The table lists the volume per atom and density of 9 crystals of space group P4/mmm, calculated with PBE in the unnamed plane-wave code. Only the chemical formula is needed for the mean atomic mass, so it is not a result of the calculations.

| crystal | volume per atom (Å³) | mean atomic mass (u) | density (g/cm³) |
|---|---|---|---|
| B | 8.46 | 10.81 | 2.12 |
| TaF | 13.92 | 99.97 | 11.93 |
| WSiS2N | 14.45 | 58.01 | 6.67 |
| NaW3 | 16.62 | 143.63 | 14.35 |
| ZrSi2 | 20.11 | 49.13 | 4.06 |
| TiGaSe3 | 21.64 | 70.90 | 5.44 |
| ZnCd3Te4 | 27.67 | 114.13 | 6.85 |
| Sc2AlAs3 | 32.73 | 56.94 | 2.89 |
| Cd4S | 34.91 | 96.34 | 4.58 |

As a tendency, the mean atomic mass is higher for the crystals with a higher density. WSiS2N and Cd4S run against this tendency. The density is 6.67 g/cm³ for WSiS2N and 4.58 g/cm³ for Cd4S, but the mean atomic mass of WSiS2N, 58.01 u, is lower than that of Cd4S, 96.34 u. The lower density of Cd4S comes from its volume per atom of 34.91 Å³, compared with 14.45 Å³ for WSiS2N. This outweighs its heavier atoms. Of the crystals listed, NaW3 has the highest density (14.35 g/cm³) and B the lowest (2.12 g/cm³).

PBE usually gives volumes slightly larger than measured, and so densities slightly too low.